# The Young's modulus and Debye temperature of crystals of three elements

The Young's modulus and Debye temperature of 12 crystals of three elements were computed with GFN1-xTB. Tblite 0.8.0 was used for all runs, and the table shows the results.

```
crystal    structure  Young's modulus (GPa)  elastic Debye temperature (K)
Si9GeSn6         R3m                     32                          189.2
Ga2InAs3       I-4m2                     62                          238.2
TaSi5Ge6          C2                     64                          266.9
Si3Ge4Sn3        R3m                     64                          255.4
AlIn5P6        P-4m2                     71                          283.8
Al4GaAs5        Imm2                     74                          309.5
SiGe7Sn2        Imm2                     82                          282.3
Ga2InP3       P6_3mc                     90                          339.4
Co3PdSi4          R3                    148                          415.4
TiSi3C4        P-4m2                    223                          754.2
B3AsP2        Cmc2_1                    316                          845.3
Si3GeC4        P-43m                    319                          866.7
```

In general, a higher Young's modulus goes with a higher Debye temperature. SiGe7Sn2 and AlIn5P6 break the tendency. With 82 GPa, SiGe7Sn2 has a higher Young's modulus than AlIn5P6, which has 71 GPa. Yet the Debye temperature of SiGe7Sn2, 282.3 K, is lower than that of AlIn5P6, 283.8 K. The mean Young's modulus is 59 GPa for the 3 crystals that contain tin, and 152 GPa for the others.